What follows is a table of 9 sulfur vacancies together with their gap between filled and empty levels and outward shift of the neighbours, each value calculated with PBE in VASP 6.6.1.

| crystal | crystal structure | defect | gap between filled and empty levels (eV) | mean outward shift of neighbours (Å) |
|---|---|---|---|---|
| Hf2P2S | P-3m1 | S vacancy, cell of 29 atoms | 0.00 | 0.16 |
| Sn4Te2SeS | P2/m | S vacancy, −1.5% biaxial strain in the (001) plane, cell of 31 atoms | 0.00 | −0.06 |
| Pb2SeS | R-3m | S vacancy, cell of 27 atoms | 0.41 | −0.01 |
| Rb2S | antifluorite | S vacancy, cell of 23 atoms | 0.60 | 0.13 |
| Mg4ZnS5 | C2/m | S vacancy (next to 6 Mg), cell of 29 atoms | 0.62 | −0.06 |
| ZnHgS2 | R3m | S vacancy (next to 4 Zn), cell of 31 atoms | 0.62 | −0.02 |
| WTeS | – | S vacancy, sheet, cell of 35 atoms | 0.82 | −0.03 |
| Cd5Se2S3 | R3m | S vacancy (site 2 of 3), cell of 29 atoms | 0.87 | −0.23 |
| LiAl5S8 | F-43m | S vacancy (next to 3 Al and 1 Li), cell of 27 atoms | 0.99 | −0.25 |

Looking at the outward shift of the neighbours column, the S vacancy in Hf2P2S stands at the top with 0.16 Å, whereas the S vacancy in LiAl5S8, at −0.25 Å, has the smallest outward shift of the neighbours of the table. In general, a larger gap between filled and empty levels goes along with a smaller outward shift of the neighbours in these crystals, with some exceptions. The comparison between the S vacancy in Rb2S and the S vacancy in Sn4Te2SeS departs from this pattern, since the S vacancy in Rb2S has the larger gap between filled and empty levels, 0.60 eV against 0.00 eV, while its outward shift of the neighbours is larger, 0.13 Å against −0.06 Å.